Calculations with PBEsol in ABINIT provided the maximum zone-centre phonon frequency without LO shift and minimum optical phonon frequency of the 15 crystals of space group P3m1 collected in the following table. The mean atomic mass follows from the formula of each compound and is included for reference, not as a calculated result.

```
crystal,"max. phonon at Γ, no LO shift (cm⁻¹)",min. optical phonon at Γ (cm⁻¹),mean atomic mass (u)
InAuSb2,171.7,22.9,138.8
CdHgTeSe,173.9,21.7,129.9
Ga2SbAs,248.6,40.9,84.0
In6SbP5,322.6,26.0,80.5
Ga2AsP,350.5,64.0,61.3
Ga6SbP5,370.4,35.6,57.9
LiInTe2,372.9,34.1,94.2
AlInSbP,405.1,36.0,73.6
AlGaSbP,417.7,45.3,62.4
Al6SbP5,462.4,41.5,36.5
ZnBeTeSe,515.8,52.9,70.2
In2CS,536.7,64.7,68.4
AlGaPN,670.5,108.4,35.4
ScAlGaN3,701.9,134.1,30.6
Al2GaN3,773.4,144.3,27.6
```

The minimum optical phonon frequency ranges from 21.7 cm⁻¹ for CdHgTeSe to 144.3 cm⁻¹ for Al2GaN3. The table shows a tendency for the minimum optical phonon frequency to increase along with the maximum zone-centre phonon frequency without LO shift, such that crystals with a higher maximum zone-centre phonon frequency without LO shift mostly have a higher minimum optical phonon frequency. One deviation concerns LiInTe2 and Ga2SbAs. The maximum zone-centre phonon frequency without LO shift is higher for LiInTe2, at 372.9 cm⁻¹ against 248.6 cm⁻¹, but the minimum optical phonon frequency of LiInTe2, 34.1 cm⁻¹, is lower than that of Ga2SbAs, 40.9 cm⁻¹. Among the crystals in the table, 3 contain nitrogen. Their mean minimum optical phonon frequency is 128.9 cm⁻¹, compared with 40.5 cm⁻¹ for the remainder. The series Al6SbP5 41.5 cm⁻¹, Ga6SbP5 35.6 cm⁻¹, In6SbP5 26.0 cm⁻¹, in which one element is exchanged for heavier members of its group, shows a minimum optical phonon frequency that decreases at each step. It should be recognized that such calculations cannot determine whether every crystal listed can actually be prepared. Several are known only from theory.